Young's modulus, longitudinal speed of sound and formation energy of crystals of space group P4/mmm

For 7 crystals of space group P4/mmm, we calculated the Young's modulus, longitudinal speed of sound and formation energy using r2SCAN+rVV10 as implemented in the unnamed plane-wave code, and the results are collected here.

```
crystal    Young's modulus (GPa)  longitudinal speed of sound (km/s)  formation energy (eV/atom)
BaMg4Si3                  112.41                               6.426                     -0.3483
CaPd5Se                   112.82                               4.466                     -0.4466
ScPb2SbO6                 231.84                               5.816                     -2.0746
MgHfAl2O6                 333.33                               8.029                     -2.9743
HfAl2PbO6                 342.19                               6.758                     -2.8051
SrHfAl2O6                 369.09                               7.769                     -3.2774
CaHfAl2O6                 372.00                               8.185                     -3.2641
```

As a general tendency, the Young's modulus is higher in crystals whose longitudinal speed of sound is higher. BaMg4Si3 and CaPd5Se go against this trend: BaMg4Si3 has the higher longitudinal speed of sound of the two (6.426 km/s against 4.466 km/s), yet its Young's modulus is lower (112.41 GPa against 112.82 GPa). The mean longitudinal speed of sound comes to 7.685 km/s across the 4 crystals that contain aluminium, and to 5.569 km/s across the others.